### Crystals of three elements: density of states near the Fermi level and Fermi velocity

Listed below are 11 crystals of three elements together with their density of states near the Fermi level and Fermi velocity, as calculated in FLEUR MaX-R8.1 at the revPBE level. Note for reference: the atomic positions and cells were relaxed with PBE before these calculations were run. The column of mean atomic masses needs no calculation, since it comes straight from the formula.

```
crystal     structure  mean atomic mass (u)  DOS within 0.2 eV of the Fermi level (states/eV per atom)  mean Fermi velocity (×10⁵ m/s)
TiMoC            P3m1                    52                                                        0.6                            2.00
Zr2CN            R-3m                    52                                                        0.3                            8.05
CdCuS2            R3m                    60                                                        0.6                            3.59
Zn2NiCu        P4/mmm                    63                                                        0.4                            6.76
Mn2CoPd        P4/mmm                    69                                                        0.5                            3.73
Mn2FeSn       Heusler                    71                                                        0.5                            4.03
MnCoSb   half-Heusler                    79                                                        0.6                            3.27
NiIrSi   half-Heusler                    93                                                        0.9                            3.37
Mn2PdPt        P4/mmm                   103                                                        0.5                            6.09
DyPtBi   half-Heusler                   189                                                        5.3                            0.29
ErPtBi   half-Heusler                   190                                                        5.9                            0.40
```

The highest Fermi velocity in the table belongs to Zr2CN, at 8.05 ×10⁵ m/s, and the lowest to DyPtBi, at 0.29 ×10⁵ m/s. The density of states near the Fermi level and the Fermi velocity tend to move in opposite directions: a higher density of states near the Fermi level mostly goes with a lower Fermi velocity. One case running against this is NiIrSi, whose density of states near the Fermi level (0.9 states/eV per atom) exceeds that of TiMoC (0.6 states/eV per atom) while its Fermi velocity (3.37 ×10⁵ m/s) is higher than that of TiMoC (2.00 ×10⁵ m/s).